## Results for crystals of space group Pmm2: Young's modulus, bulk modulus and volume per atom

The table lists the Young's modulus, bulk modulus and volume per atom of 13 crystals of space group Pmm2, calculated with MACE-MPA-0 in MACE.

| crystal | Young's modulus (GPa) | bulk modulus (GPa) | volume per atom (Å³) |
|---|---|---|---|
| Ir5Re3 | 506.72 | 394 | 14.568 |
| Al2GaBN4 | 295.35 | 213 | 9.582 |
| AgPt2IrMo4 | 282.30 | 270 | 15.416 |
| TaNb3AsP3 | 273.69 | 203 | 16.002 |
| ZrTaAl12WMo | 227.40 | 150 | 15.361 |
| FeCo7 | 195.33 | 179 | 11.043 |
| RbLiTa2O6 | 188.58 | 124 | 13.273 |
| Ti3NbO8 | 70.03 | 98 | 18.089 |
| AgPd2Sn | 61.99 | 106 | 17.355 |
| Ti2SiC | 55.99 | 124 | 13.381 |
| AlAg6Sb | 50.29 | 74 | 18.652 |
| CdHg3Te3S | 36.10 | 37 | 34.377 |
| RbTiSeO | 28.21 | 35 | 26.520 |

Of all entries, CdHg3Te3S reaches the largest volume per atom (34.377 Å³) and Al2GaBN4 the smallest (9.582 Å³). Where the bulk modulus is higher, the volume per atom is usually smaller. AgPt2IrMo4 and RbLiTa2O6 run against this tendency: AgPt2IrMo4 has the higher bulk modulus (270 GPa against 124 GPa), yet its volume per atom is larger, 15.416 Å³ against 13.273 Å³.